## Lithium-doped crystals: calculated density of states near the Fermi level and change in volume per atom

For 11 lithium-doped crystals, the density of states near the Fermi level and change in volume per atom were obtained from PBEsol calculations in the unnamed code and are collected in the following table.

| crystal | crystal structure | defect | DOS within 0.4 eV of the Fermi level (states/eV per atom) | change in volume (%) |
|---|---|---|---|---|
| Mg2Sc6O | Fm-3m | Li-doped, cell of 36 atoms | 1.175 | -0.33 |
| ZrTiCu2 | Cm | Li-doped, cell of 24 atoms | 1.077 | 0.47 |
| LaAu | Cmcm | Li-doped, −0.5% biaxial strain in the (001) plane, cell of 24 atoms | 0.889 | 0.44 |
| CoO | R-3m | Li-doped, cell of 28 atoms | 0.851 | -0.36 |
| IrO2 | P4_2/mnm | Li-doped, cell of 24 atoms | 0.470 | -1.05 |
| ThPd2Si2 | I4/mmm | Li-doped, cell of 25 atoms | 0.452 | -0.20 |
| MoN | P6_3mc | Li-doped, cell of 32 atoms | 0.426 | -1.06 |
| In4CuAg | I422 | Li-doped, cell of 24 atoms | 0.372 | 1.07 |
| Cu5AgSn2 | Amm2 | Li-doped, cell of 32 atoms | 0.260 | 0.22 |
| Al6Cu5Ir | Pmmm | Li-doped, cell of 24 atoms | 0.235 | 0.45 |
| Ge | diamond | Li-doped, cell of 32 atoms | 0.203 | 0.09 |

For the crystals in the table, the change in volume per atom gives no clear indication of the density of states near the Fermi level. The highest density of states near the Fermi level in the table is found for Li-doped Mg2Sc6O (1.175 states/eV per atom), and the lowest for Li-doped Ge (0.203 states/eV per atom). A mean density of states near the Fermi level of 0.832 states/eV per atom is obtained for the 3 crystals that contain oxygen, and one of 0.489 states/eV per atom for the remaining crystals.